For 19 crystals of three elements, the longitudinal speed of sound and Poisson's ratio were calculated with PET-OMat-S using UPET, and the results are collected in the table below. The mean atomic mass is derived from the formula alone and is included for reference.

| crystal | structure | longitudinal speed of sound (km/s) | mean atomic mass (u) | Poisson's ratio |
|---|---|---|---|---|
| LaPbBi2 | P4/mmm | 2.667 | 191.02 | 0.35 |
| MnAlCo2 | P4_2/mmc | 6.654 | 49.95 | 0.29 |
| HfVO4 | Pmn2_1 | 5.839 | 48.90 | 0.36 |
| AlGaBi2 | R3m | 3.179 | 128.67 | 0.26 |
| Mn2AlP | P2_1 | 6.611 | 41.96 | 0.21 |
| CsRb2Ga9 | I-4m2 | 3.378 | 77.61 | 0.22 |
| TiPtGe2 | Pmc2_1 | 4.304 | 97.05 | 0.36 |
| LiAl2Ir | Heusler | 5.319 | 63.28 | 0.30 |
| Ag2RhIr | P3m1 | 4.213 | 127.72 | 0.33 |
| Ta3Mn3Al2 | R3m | 4.634 | 95.20 | 0.34 |
| TiCrN2 | Fd-3m | 8.030 | 31.97 | 0.29 |
| Nb2MnGe | Ama2 | 5.702 | 78.34 | 0.31 |
| HfCuSn | P6_3/mmc | 4.077 | 120.25 | 0.29 |
| Pb5TeS4 | C2/m | 3.245 | 129.18 | 0.27 |
| Sc3InB | Pm-3m | 5.756 | 52.10 | 0.24 |
| Na4Ag5P3 | P-1 | 3.446 | 60.35 | 0.36 |
| HfZnGa | P-62m | 4.171 | 104.53 | 0.29 |
| NiAgRu2 | P4/mmm | 5.231 | 92.18 | 0.35 |
| Ba3SrPb4 | Cm | 2.453 | 166.05 | 0.28 |

Crystals with a higher longitudinal speed of sound generally have a lower mean atomic mass, although the trend is not without exceptions. Ta3Mn3Al2 and Na4Ag5P3 go against this tendency. Ta3Mn3Al2 has the higher longitudinal speed of sound (4.634 km/s against 3.446 km/s), yet its mean atomic mass is higher (95.20 u against 60.35 u). Another such case is TiPtGe2. Its longitudinal speed of sound is higher than that of CsRb2Ga9 (4.304 km/s and 3.378 km/s respectively), yet its mean atomic mass is higher (97.05 u as opposed to 77.61 u).